The following table lists 16 sulfur interstitials in crystals that contain sulfur together with their gap between filled and empty levels, maximum shift of a host atom and defect formation energy, values that were obtained from PBEsol calculations carried out in GPAW 26.7.0.

```json
[
  {"crystal": "PbS2", "crystal structure": "I4/mcm", "defect": "S interstitial, cell of 25 atoms", "gap between filled and empty levels (eV)": 0.00, "max. shift of a host atom (Å)": 0.89, "defect formation energy (eV)": 1.40},
  {"crystal": "TiS2", "crystal structure": "Fd-3m", "defect": "S interstitial, cell of 25 atoms", "gap between filled and empty levels (eV)": 0.08, "max. shift of a host atom (Å)": 1.09, "defect formation energy (eV)": 1.14},
  {"crystal": "GaCuTeS", "crystal structure": "R3m", "defect": "S interstitial, cell of 29 atoms", "gap between filled and empty levels (eV)": 0.14, "max. shift of a host atom (Å)": 0.97, "defect formation energy (eV)": 1.30},
  {"crystal": "Mn2SeS", "crystal structure": "R-3m", "defect": "S interstitial, cell of 29 atoms", "gap between filled and empty levels (eV)": 0.29, "max. shift of a host atom (Å)": 0.99, "defect formation energy (eV)": 1.17},
  {"crystal": "MnS", "crystal structure": "R-3m", "defect": "S interstitial, cell of 29 atoms", "gap between filled and empty levels (eV)": 0.29, "max. shift of a host atom (Å)": 1.06, "defect formation energy (eV)": 1.20},
  {"crystal": "ZrTiS4", "crystal structure": "P2_1/m", "defect": "S interstitial, cell of 25 atoms", "gap between filled and empty levels (eV)": 0.42, "max. shift of a host atom (Å)": 0.37, "defect formation energy (eV)": 1.46},
  {"crystal": "AlGaS3", "crystal structure": "C2/m", "defect": "S interstitial, cell of 31 atoms", "gap between filled and empty levels (eV)": 0.78, "max. shift of a host atom (Å)": 1.00, "defect formation energy (eV)": 1.57},
  {"crystal": "CdZnS2", "crystal structure": "P3m1", "defect": "S interstitial, cell of 33 atoms", "gap between filled and empty levels (eV)": 0.99, "max. shift of a host atom (Å)": 1.13, "defect formation energy (eV)": 1.50},
  {"crystal": "Ga2HgS4", "crystal structure": "I-4", "defect": "S interstitial, cell of 36 atoms", "gap between filled and empty levels (eV)": 1.01, "max. shift of a host atom (Å)": 0.78, "defect formation energy (eV)": 1.59},
  {"crystal": "Zn4TeSe2S", "crystal structure": "Pm", "defect": "S interstitial, cell of 33 atoms", "gap between filled and empty levels (eV)": 1.06, "max. shift of a host atom (Å)": 1.01, "defect formation energy (eV)": 1.30},
  {"crystal": "Zn3CdS4", "crystal structure": "P3m1", "defect": "S interstitial, cell of 33 atoms", "gap between filled and empty levels (eV)": 1.20, "max. shift of a host atom (Å)": 1.11, "defect formation energy (eV)": 1.83},
  {"crystal": "Zn2BeCdS4", "crystal structure": "P3m1", "defect": "S interstitial, cell of 33 atoms", "gap between filled and empty levels (eV)": 1.68, "max. shift of a host atom (Å)": 1.12, "defect formation energy (eV)": 1.40},
  {"crystal": "Zn3SeS2", "crystal structure": "I-4m2", "defect": "S interstitial, −1.5% biaxial strain in the (001) plane, cell of 31 atoms", "gap between filled and empty levels (eV)": 1.72, "max. shift of a host atom (Å)": 1.03, "defect formation energy (eV)": 2.14},
  {"crystal": "Na2S", "crystal structure": "antifluorite", "defect": "S interstitial, cell of 49 atoms", "gap between filled and empty levels (eV)": 1.98, "max. shift of a host atom (Å)": 1.03, "defect formation energy (eV)": 0.83},
  {"crystal": "Li2S", "crystal structure": "I4/mmm", "defect": "S interstitial, −1% biaxial strain in the (001) plane, cell of 49 atoms", "gap between filled and empty levels (eV)": 2.47, "max. shift of a host atom (Å)": 1.03, "defect formation energy (eV)": 1.65},
  {"crystal": "BaNa2S2", "crystal structure": "P-3m1", "defect": "S interstitial, cell of 31 atoms", "gap between filled and empty levels (eV)": 2.50, "max. shift of a host atom (Å)": 1.05, "defect formation energy (eV)": 0.64}
]
```

In this table, the gap between filled and empty levels and the defect formation energy do not appear to be related in any clear way. Although the gap between filled and empty levels of the S interstitial in Li2S (2.47 eV) is almost identical to that of the S interstitial in BaNa2S2 (2.50 eV), the two differ markedly in defect formation energy, with 1.65 eV against 0.64 eV. All defects are treated as neutral, with their energies given for the exchange of atoms with the pure elements.